## Table of density, longitudinal speed of sound, Poisson's ratio and transverse speed of sound for crystals that contain yttrium

The table below lists the density, longitudinal speed of sound, Poisson's ratio and transverse speed of sound of 14 crystals that contain yttrium. All values were calculated with MACE-MPA-0 in MACE.

| crystal | density (g/cm³) | longitudinal speed of sound (km/s) | Poisson's ratio | transverse speed of sound (km/s) |
|---|---|---|---|---|
| YNiBi (half-Heusler) | 8.6 | 4.4 | 0.275 | 2.45 |
| YIn4N5 (C2/m) | 7.7 | 5.9 | 0.266 | 3.33 |
| LuYTaNbO8 (P2) | 7.4 | 5.2 | 0.301 | 2.79 |
| YGa2BiO6 (R3) | 7.3 | 5.2 | 0.305 | 2.75 |
| La2LuYO6 (Pm) | 7.0 | 4.3 | 0.334 | 2.15 |
| La3Y3Ta2O14 (C2) | 6.6 | 5.8 | 0.261 | 3.28 |
| YBiH2O4 (Pm) | 6.2 | 4.8 | 0.312 | 2.52 |
| YScInN3 (Pmmm) | 6.1 | 7.4 | 0.229 | 4.36 |
| Y5In3O12 (P1) | 5.9 | 6.1 | 0.323 | 3.09 |
| YGaN2 (Cm) | 5.2 | 5.4 | 0.346 | 2.60 |
| Cs2Y2Hg2Se3S3 (Cm) | 5.2 | 2.8 | 0.278 | 1.55 |
| Cs2Y2Hg2SeS5 (Amm2) | 4.9 | 3.1 | 0.268 | 1.72 |
| LaY3Si6N8O6 (Cm) | 4.4 | 8.0 | 0.270 | 4.51 |
| YAl2GaO6 (Cm) | 4.4 | 6.5 | 0.395 | 2.71 |

The two ends of the longitudinal speed of sound column are LaY3Si6N8O6, whose value of 8.0 km/s is the highest, and Cs2Y2Hg2Se3S3, whose value of 2.8 km/s is the lowest. As a general tendency, the longitudinal speed of sound and the transverse speed of sound rise together: crystals whose longitudinal speed of sound is higher usually have a higher transverse speed of sound. La3Y3Ta2O14 and YAl2GaO6 are one counterexample. The longitudinal speed of sound of YAl2GaO6 (6.5 km/s) is higher than that of La3Y3Ta2O14 (5.8 km/s), but the transverse speed of sound of YAl2GaO6 (2.71 km/s) is lower than that of La3Y3Ta2O14 (3.28 km/s). If only the 4 crystals that contain nitrogen are considered, the mean longitudinal speed of sound is 6.7 km/s. The remaining crystals give a mean of 4.8 km/s.

The calculations describe the crystals as given, but they do not establish that all of them can be made. Some have so far existed only on paper.